## A table of Poisson's ratio and density of states near the Fermi level for crystals of the Cu3Au type that contain palladium

This table gives calculated values of Poisson's ratio and density of states near the Fermi level for 10 crystals of the Cu3Au type that contain palladium. The calculations were done with PBEsol in VASP 6.6.1.

| crystal | Poisson's ratio | DOS within 0.2 eV of the Fermi level (states/eV per atom) |
|---|---|---|
| Cd3Pd | 0.36 | 0.31 |
| ZrPd3 | 0.30 | 0.40 |
| PdMo3 | 0.32 | 0.83 |
| HgPd3 | 0.39 | 0.99 |
| Fe3Pd | 0.40 | 1.09 |
| VPd3 | 0.30 | 1.14 |
| PdRu3 | 0.26 | 1.16 |
| TaPd3 | 0.38 | 1.60 |
| NiPd3 | 0.35 | 1.77 |
| Pd3Rh | 0.34 | 1.83 |

The density of states near the Fermi level ranges from 0.31 states/eV per atom for Cd3Pd up to 1.83 states/eV per atom for Pd3Rh. If you compare the density of states near the Fermi level with the Poisson's ratio, you will not find any clear pattern here.